A table of elastic constant C13 and density for crystals that contain indium

Using PET-OMat-S as implemented in UPET, we computed the elastic constant C13 and density of 7 crystals that contain indium, and the table shows them side by side.

| crystal | C13 (GPa) | density (g/cm³) |
|---|---|---|
| Al2GaInSb4 (P-4m2) | 33 | 4.8 |
| In3Sb2P (P3m1) | 21 | 5.2 |
| InAgAuPd (P3m1) | 96 | 11.7 |
| In2CdSiAs4 (I-42m) | 42 | 5.1 |
| In5SbAs4 (I-4m2) | 36 | 5.3 |
| InAgSeS (R-3m) | 44 | 6.4 |
| Ga3In2As4P (R3m) | 29 | 5.0 |

Crystals with a higher elastic constant C13 tend to have a higher density as well. The rule does not hold for every pair. Al2GaInSb4 has a higher elastic constant C13 than In3Sb2P (33 GPa against 21 GPa), yet a lower density (4.8 g/cm³ against 5.2 g/cm³). The highest elastic constant C13 in the table belongs to InAgAuPd, at 96 GPa, and the lowest elastic constant C13 to In3Sb2P, at 21 GPa. Splitting the table helps: the 3 entries that contain antimony average 30 GPa in elastic constant C13, the remaining ones 53 GPa.